# Sheets that contain phosphorus: electron affinity, ionisation energy and band gap

For 7 sheets that contain phosphorus I give here the electron affinity, ionisation energy and band gap. The values come from my own calculations with HSE06, run in VASP 6.6.1. Before these calculations I relaxed the crystal structures with a different method, rev-vdW-DF2.

| crystal | form | electron affinity (eV) | ionisation energy (eV) | band gap (eV) |
|---|---|---|---|---|
| CrPS4 | single layer | 4.4 | 6.621 | 2.2 |
| GePbPBr | single layer | 4.3 | 5.518 | 1.2 |
| CrPSe4 | single layer | 4.8 | 6.008 | 1.2 |
| CdPSe3 | 2 layers | 4.0 | 6.292 | 2.2 |
| Ti2Tl2AsPSe10 | 2 layers | 4.5 | 6.101 | 1.6 |
| B3P2N | 2 layers | 3.9 | 4.748 | 0.9 |
| BP | 2 layers | 4.7 | 5.486 | 0.8 |

On the whole, the band gap is larger where the ionisation energy is higher. The band gap of BP is smaller than that of B3P2N (0.8 eV against 0.9 eV), even though BP has the higher ionisation energy (5.486 eV against 4.748 eV). Averaged over the 3 crystals that contain selenium, the ionisation energy comes to 6.134 eV, against 5.593 eV for the rest. Of the crystals listed, CrPS4 has the highest ionisation energy, 6.621 eV, and B3P2N the lowest, 4.748 eV.